Formation energy, density of states near the Fermi level and Fermi velocity across a set of crystals of space group Fm-3m

We start from 17 crystals of space group Fm-3m. For each of them the table gives the formation energy, density of states near the Fermi level and Fermi velocity, calculated at the PBEsol level with GPAW.

```
crystal,formation energy (eV/atom),DOS within 0.2 eV of the Fermi level (states/eV per atom),mean Fermi velocity (×10⁵ m/s)
Ta3Nb,0.0027,1.36,5.7
Mn3Ga,0.0014,1.35,1.5
TaNi3,-0.1930,1.12,2.6
Cs3Rb,-0.0071,1.07,4.5
AlOs3,0.2739,1.05,2.6
GaOs3,0.4710,1.02,2.9
Ge3Sn,0.2322,0.53,12.2
W3Mo,-0.0066,0.52,5.3
NbFe3,-0.0837,0.51,3.4
Li3Zn,-0.0688,0.46,7.4
Li3Cd,-0.1648,0.44,7.8
NbW3,-0.0713,0.41,7.8
Li3In,-0.2579,0.39,8.5
Li3Au,-0.3722,0.33,7.3
AlAg3,-0.0713,0.26,13.4
Ag3Sn,-0.0050,0.22,11.5
Cu3Sn,0.0280,0.21,12.4
```

In most cases, the crystal with the higher density of states near the Fermi level has the lower Fermi velocity. The tendency does not hold for Ge3Sn and Li3Au. The density of states near the Fermi level of Ge3Sn is higher, 0.53 states/eV per atom against 0.33 states/eV per atom, but its Fermi velocity, 12.2 ×10⁵ m/s, is higher than that of Li3Au, 7.3 ×10⁵ m/s. Among the crystals that contain tin, 3 in number, the density of states near the Fermi level averages 0.32 states/eV per atom. The other crystals average 0.73 states/eV per atom. No crystal in the table exceeds Ta3Nb in density of states near the Fermi level (1.36 states/eV per atom), and none falls below Cu3Sn (0.21 states/eV per atom).